For 6 crystals of space group Cm I computed the density and volume per atom with CHGNet 0.3.0 in the chgnet package. The table gives the results.

```
crystal	density (g/cm³)	volume per atom (Å³)
Al5GaN6	3.702	10.790
Al2GaN3	4.183	10.963
MgZn4CdO6	5.234	13.067
Hf2TiNbO8	6.173	14.026
Ge2BiSbTe5	6.353	32.351
ZrHfCN	9.908	12.390
```

In general, where the density is higher, the volume per atom tends to be larger too. One exception is ZrHfCN: its density is higher than that of Hf2TiNbO8 (9.908 g/cm³ against 6.173 g/cm³), yet its volume per atom is smaller (12.390 Å³ against 14.026 Å³). The density follows from two numbers: the mean atomic mass and the volume per atom. Dividing the first (in u) by the second (in Å³) and multiplying by 1.6605 yields g/cm³.